# Surface energy and mean nearest-neighbour distance for films with (0001) faces that contain tin

The table below lists the surface energy and mean nearest-neighbour distance of 12 films with (0001) faces that contain tin, calculated with PET-OMAD-S in UPET.

\begin{tabular}{lrrrr}
\hline
crystal & crystal structure & film & surface energy (J/m²) & mean nearest-neighbour distance (Å) \\
\hline
SnO2(0001) & P3\_121 & 6.3 Å & 0.85 & 1.98 \\
ZnSnO3(0001) & R-3 & 18.7 Å & 0.46 & 2.00 \\
Sn3N4(0001) & P6\_3/m & 6.9 Å & 1.32 & 2.05 \\
Pt2Sn3(0001) & P6\_3/mmc & 13.0 Å & 0.84 & 2.70 \\
Li5Sn2(0001) & R-3m & 19.8 Å & 0.78 & 2.77 \\
WSn2(0001) & P6\_222 & 10.0 Å & 0.84 & 2.77 \\
HfSn2(0001) & P6\_222 & 5.1 Å & 1.15 & 2.86 \\
Al2Sn(0001) & P6\_222 & 13.0 Å & 0.54 & 2.88 \\
ScSn3(0001) & P6\_3/mmc & 8.4 Å & 0.37 & 3.05 \\
Mg3Sn(0001) & P6\_3/mmc & 10.3 Å & 0.51 & 3.09 \\
BaSn3(0001) & P6\_3/mmc & 8.1 Å & 0.40 & 3.12 \\
HgSn3(0001) & P6\_3/mmc & 8.2 Å & 0.32 & 3.19 \\
\hline
\end{tabular}

On the whole, the surface energy runs against the mean nearest-neighbour distance, with a larger mean nearest-neighbour distance usually accompanied by a lower surface energy. For HfSn2(0001) and ZnSnO3(0001), the tendency is reversed. Although HfSn2(0001) has the larger mean nearest-neighbour distance (2.86 Å against 2.00 Å), its surface energy of 1.15 J/m² is higher than that of ZnSnO3(0001), 0.46 J/m².